# Elastic constant C44 and elastic constant C12 of selected crystals of two elements

For 9 crystals of two elements, the elastic constant C44 and elastic constant C12 given below were computed with VASP 6.6.1 at the GAM level.

```
crystal,structure,C44 (GPa),C12 (GPa)
SnO2,I-42d,8.3,3.1
GeO2,I-42d,23.1,-3.5
GaP,rock salt,27.3,45.9
PdSi2,fluorite,36.5,164.1
TiP,rock salt,49.5,32.7
ScP,rock salt,50.7,37.4
HfIr,P4/mmm,104.8,114.2
CO2,I-42d,178.9,-20.3
VIr,P4/mmm,193.5,61.0
```

The elastic constant C44 ranges from 8.3 GPa for SnO2 to 193.5 GPa for VIr. The elastic constant C12 and the elastic constant C44 do not appear to be correlated in any systematic way for these crystals.